This table summarises the defect formation energy, maximum gap near the Fermi level, maximum atomic spin moment and outward shift of the neighbours of 10 magnesium vacancies. Each value comes from a PBE calculation run in the unnamed code.

```
crystal    crystal structure                                      defect  defect formation energy (eV)  max. gap near the Fermi level (eV)  max. spin moment of an atom (μB)  mean outward shift of neighbours (Å)
Mg2SiO4               spinel                Mg vacancy, cell of 55 atoms                         7.851                                 4.6                               0.2                                 0.099
Mg2SiGeO6                 R3  Mg vacancy (site 1 of 2), cell of 39 atoms                         8.413                                 4.2                               0.2                                 0.090
Mg2TiO4               spinel                Mg vacancy, cell of 27 atoms                         8.614                                 4.0                               0.3                                 0.147
Mg3ZnO4                 Cmmm  Mg vacancy (site 1 of 2), cell of 31 atoms                         7.686                                 3.1                               0.2                                 0.131
MgO                 wurtzite                Mg vacancy, cell of 47 atoms                         3.295                                 3.1                               0.3                                 0.261
MgS                     P3m1  Mg vacancy (site 3 of 8), cell of 63 atoms                         5.800                                 2.6                               0.4                                 0.218
MgGeO3                  C2/m                Mg vacancy, cell of 29 atoms                         9.527                                 2.5                               0.4                                 0.145
MgZnO2                    Cm  Mg vacancy (site 3 of 4), cell of 31 atoms                         7.893                                 1.7                               0.4                                 0.221
Mg2SiSnN4                I-4  Mg vacancy (site 2 of 2), cell of 39 atoms                         5.814                                 1.5                               0.2                                 0.212
Mg2ZnHgO4               Amm2                Mg vacancy, cell of 31 atoms                         7.375                                 0.8                               0.3                                 0.267
```

At 0.267 Å, the outward shift of the neighbours of the Mg vacancy in Mg2ZnHgO4 is the largest in the set. At the other end, the Mg vacancy in Mg2SiGeO6 has an outward shift of the neighbours of 0.090 Å. There is a broad tendency for a larger maximum gap near the Fermi level to go with a smaller outward shift of the neighbours. The tendency does not hold for the Mg vacancy in MgO and the Mg vacancy in Mg2SiSnN4. The maximum gap near the Fermi level is 3.1 eV for the Mg vacancy in MgO and 1.5 eV for the Mg vacancy in Mg2SiSnN4, while the outward shift of the neighbours is 0.261 Å and 0.212 Å respectively, so the outward shift of the neighbours of the Mg vacancy in MgO is larger. Defect energies are given for neutral defects, with atoms exchanged with the pure elements.